The density and lattice parameter a of crystals of space group R3m that contain carbon

The calculations cover 17 crystals of space group R3m that contain carbon. They were run with optB88-vdW in CP2K 2026.2. The table collects the resulting density and lattice parameter a. Unlike the other columns, the mean atomic mass is not computed. It is taken from the formula.

```json
[
  {"crystal": "Zr2NbMoC4", "density (g/cm³)": 7.34, "mean atomic mass (u)": 52.4, "a (Å)": 3.2351},
  {"crystal": "Hf2Ti2C3N", "density (g/cm³)": 9.37, "mean atomic mass (u)": 62.8, "a (Å)": 3.1670},
  {"crystal": "LaYCF", "density (g/cm³)": 5.99, "mean atomic mass (u)": 64.7, "a (Å)": 3.6538},
  {"crystal": "RuWC", "density (g/cm³)": 13.87, "mean atomic mass (u)": 99.0, "a (Å)": 2.9282},
  {"crystal": "GeSiC2", "density (g/cm³)": 4.55, "mean atomic mass (u)": 31.2, "a (Å)": 3.1802},
  {"crystal": "Hf6GeSnC6", "density (g/cm³)": 9.16, "mean atomic mass (u)": 95.3, "a (Å)": 3.5340},
  {"crystal": "TaSiC2", "density (g/cm³)": 7.81, "mean atomic mass (u)": 58.3, "a (Å)": 3.2075},
  {"crystal": "Ta2NbMoC4", "density (g/cm³)": 11.29, "mean atomic mass (u)": 74.8, "a (Å)": 3.1476},
  {"crystal": "MoSiC2", "density (g/cm³)": 5.20, "mean atomic mass (u)": 37.0, "a (Å)": 3.1154},
  {"crystal": "NbWC", "density (g/cm³)": 12.00, "mean atomic mass (u)": 96.3, "a (Å)": 3.0519},
  {"crystal": "Si4GeC5", "density (g/cm³)": 3.63, "mean atomic mass (u)": 24.5, "a (Å)": 2.7401},
  {"crystal": "SiC3", "density (g/cm³)": 3.23, "mean atomic mass (u)": 16.0, "a (Å)": 2.8494},
  {"crystal": "Si3Sn2C5", "density (g/cm³)": 4.55, "mean atomic mass (u)": 38.2, "a (Å)": 3.1284},
  {"crystal": "HfSiC2", "density (g/cm³)": 7.30, "mean atomic mass (u)": 57.6, "a (Å)": 3.3004},
  {"crystal": "TiWC", "density (g/cm³)": 10.63, "mean atomic mass (u)": 81.2, "a (Å)": 3.0174},
  {"crystal": "Zn2Sn2C3", "density (g/cm³)": 6.30, "mean atomic mass (u)": 57.7, "a (Å)": 3.5948},
  {"crystal": "PtSiSnC", "density (g/cm³)": 9.24, "mean atomic mass (u)": 88.5, "a (Å)": 3.1353}
]
```

The range of the lattice parameter a runs from 2.7401 Å for Si4GeC5 to 3.6538 Å for LaYCF. There is no clear tendency linking the lattice parameter a to the mean atomic mass here. Compare MoSiC2 with PtSiSnC. The lattice parameter a is almost equal, 3.1154 Å against 3.1353 Å. The mean atomic mass, however, is 37.0 u against 88.5 u. Among the crystals that contain tin, 4 in all, the mean lattice parameter a is 3.3481 Å. Among the remaining ones it is 3.1226 Å.